Magnesium vacancies in crystals that contain sulfur: gap between filled and empty levels, outward shift of the neighbours, maximum shift of a host atom and defect formation energy

For 6 magnesium vacancies in crystals that contain sulfur, the table reports the gap between filled and empty levels, outward shift of the neighbours, maximum shift of a host atom and defect formation energy. These are calculated values: the unnamed code was used with r2SCAN throughout.

| crystal | crystal structure | defect | gap between filled and empty levels (eV) | mean outward shift of neighbours (Å) | max. shift of a host atom (Å) | defect formation energy (eV) |
|---|---|---|---|---|---|---|
| Mg4ZnHgSe2S4 | Cm | Mg vacancy (site 3 of 4), cell of 23 atoms | 1.4 | 0.26 | 0.8 | 4.754 |
| Mg3Zn2S5 | I4/mmm | Mg vacancy (site 2 of 2), cell of 49 atoms | 0.0 | 0.09 | 0.3 | 5.426 |
| MgS | rock salt | Mg vacancy, cell of 31 atoms | 0.0 | 0.07 | 0.1 | 6.035 |
| Mg2ZrTiS6 | R3 | Mg vacancy (site 2 of 2), cell of 39 atoms | 0.0 | 0.06 | 0.2 | 5.466 |
| MgCdSeS | P3m1 | Mg vacancy, cell of 35 atoms | 0.0 | 0.03 | 0.3 | 5.852 |
| Mg2TeS | P3m1 | Mg vacancy (next to 1 S and 3 Te), cell of 35 atoms | 0.0 | -0.22 | 0.3 | 4.123 |

Crystals with a higher defect formation energy mostly have a smaller maximum shift of a host atom, though not in every case. The Mg vacancy in Mg4ZnHgSe2S4 and the Mg vacancy in Mg2TeS go against this tendency. The defect formation energy of the Mg vacancy in Mg4ZnHgSe2S4 (4.754 eV) is higher than that of the Mg vacancy in Mg2TeS (4.123 eV), yet its maximum shift of a host atom (0.8 Å) is larger than the maximum shift of a host atom of the Mg vacancy in Mg2TeS (0.3 Å). The maximum shift of a host atom ranges from 0.1 Å for the Mg vacancy in MgS to 0.8 Å for the Mg vacancy in Mg4ZnHgSe2S4. Defect energies are given for neutral defects, with atoms exchanged with the pure elements.